Calculated values of defect formation energy and density of states near the Fermi level for point defects in crystals that contain tellurium

For 18 point defects in crystals that contain tellurium, the defect formation energy and density of states near the Fermi level were calculated with PBEsol, using GPAW, and are given in the following table.

```
crystal	crystal structure	defect	defect formation energy (eV)	DOS within 0.4 eV of the Fermi level (states/eV per atom)
LiGaTe2	R3m	Te vacancy (next to 1 Ga and 3 Li), cell of 27 atoms	0.6	0.06
CdPbTe2	R-3m	Pb-on-Cd antisite, cell of 28 atoms	-0.2	0.15
Mg5TeS4	R-3m	Mg vacancy (site 2 of 3), cell of 29 atoms	2.8	0.15
Sn4Te3S5	Cm	Te-on-Sn antisite (site 1 of 3), cell of 24 atoms	0.9	0.23
AlInTeC	R3m	In vacancy, cell of 27 atoms	4.2	0.24
HfSnTe2S2	Imma	Sn-on-Te antisite, cell of 24 atoms	0.7	0.31
InAgTeS	R3m	Ag-on-Te antisite, cell of 28 atoms	0.9	0.33
Hf3Te2Se2S2	–	S vacancy, sheet, cell of 26 atoms	3.6	0.33
AlCuTe2	R-3m	Al-on-Te antisite, cell of 28 atoms	1.4	0.33
RuTe2	Pa-3	Te vacancy, cell of 23 atoms	4.1	0.39
InTe	rock salt	In-on-Te antisite, cell of 32 atoms	0.1	0.39
In2TeSe	R-3m	In vacancy, cell of 27 atoms	0.1	0.39
GaIn3Te4	Pmmm	Te vacancy (site 3 of 3), cell of 31 atoms	1.5	0.40
ScTaGe2Te2	P4mm	Te interstitial, cell of 25 atoms	6.1	0.40
TiBeTeC	R3m	Be vacancy, cell of 27 atoms	0.0	0.46
Y2TeSe	R-3m	Te vacancy, cell of 27 atoms	3.5	0.48
SnTe2	Fd-3m	Te vacancy, cell of 23 atoms	0.4	0.57
La8Te	P-62m	La vacancy (13-fold site), cell of 26 atoms	1.2	1.41
```

The highest density of states near the Fermi level in the table belongs to the La vacancy in La8Te, with 1.41 states/eV per atom, and the lowest to the Te vacancy in LiGaTe2, with 0.06 states/eV per atom. A relation between the defect formation energy and the density of states near the Fermi level is not apparent from these data. Only neutral defects are treated, and the pure elements serve as the source and sink of the exchanged atoms.